**The mean nearest-neighbour distance, density and formation energy of selected crystals that contain platinum, as calculated**

For 8 crystals that contain platinum, we report the mean nearest-neighbour distance, density and formation energy as obtained from calculations with MACE-MPA-0+D3(BJ), run in MACE. No calculation is needed for the mean atomic mass, which is obtained from the composition given by the formula.

| crystal | structure | mean nearest-neighbour distance (Å) | density (g/cm³) | mean atomic mass (u) | formation energy (eV/atom) |
|---|---|---|---|---|---|
| K2PtI4 | P4/mmm | 2.923 | 4.5 | 111.55 | -1.14 |
| TiPtSe2S2 | P2/m | 2.446 | 6.6 | 77.50 | -0.75 |
| HfPtSe2S2 | Pm | 2.478 | 7.6 | 99.27 | -0.88 |
| PtSnS | P2_13 | 2.514 | 9.9 | 115.28 | -0.61 |
| TiPtSi | Pnma | 2.467 | 10.3 | 90.34 | -1.08 |
| PtO2 | P6_3mc | 2.047 | 10.3 | 75.69 | -0.59 |
| PtSnSe | P2_13 | 2.608 | 10.4 | 130.92 | -0.58 |
| NiPtRu2Ge4 | Pm | 2.433 | 10.5 | 93.30 | -0.40 |

Of all entries, NiPtRu2Ge4 has the highest formation energy, at -0.40 eV/atom, while K2PtI4 has the lowest formation energy, at -1.14 eV/atom. In general, the formation energy follows the density: where the density is higher, the formation energy is usually higher too. One departure from this trend is TiPtSi: its density of 10.3 g/cm³ is higher than that of TiPtSe2S2 (6.6 g/cm³), yet its formation energy, -1.08 eV/atom, is lower than the -0.75 eV/atom of TiPtSe2S2. With densities of 10.3 g/cm³ and 10.5 g/cm³, TiPtSi and NiPtRu2Ge4 are almost alike in this respect, yet their formation energies differ clearly, at -1.08 eV/atom and -0.40 eV/atom.

Calculations of this kind do not show whether all of these crystals can actually be made, and some of them exist only on paper.